## Lattice parameter a and density calculated for crystals with the cubic Laves structure

Calculated values of the lattice parameter a and density are reported for 8 crystals with the cubic Laves structure. Quantum ESPRESSO was used throughout, with AM05 as the method.

<table>
<tr><th>crystal</th><th>a (Å)</th><th>density (g/cm³)</th></tr>
<tr><td>LaSc2</td><td>8.90</td><td>4.32</td></tr>
<tr><td>LaMg2</td><td>8.71</td><td>3.77</td></tr>
<tr><td>Au2Pb</td><td>7.95</td><td>15.90</td></tr>
<tr><td>ZrTa2</td><td>7.78</td><td>12.78</td></tr>
<tr><td>HfTa2</td><td>7.74</td><td>15.46</td></tr>
<tr><td>TaNb2</td><td>7.57</td><td>11.24</td></tr>
<tr><td>TaV2</td><td>7.05</td><td>10.74</td></tr>
<tr><td>TaBe2</td><td>6.48</td><td>9.72</td></tr>
</table>

- No clear relation between the density and the lattice parameter a is apparent in this table.
- The lowest density is obtained for LaMg2, with 3.77 g/cm³, and the highest for Au2Pb, with 15.90 g/cm³.
- For the 5 crystals that contain tantalum, the density averages 11.99 g/cm³, against 8.00 g/cm³ for all other entries.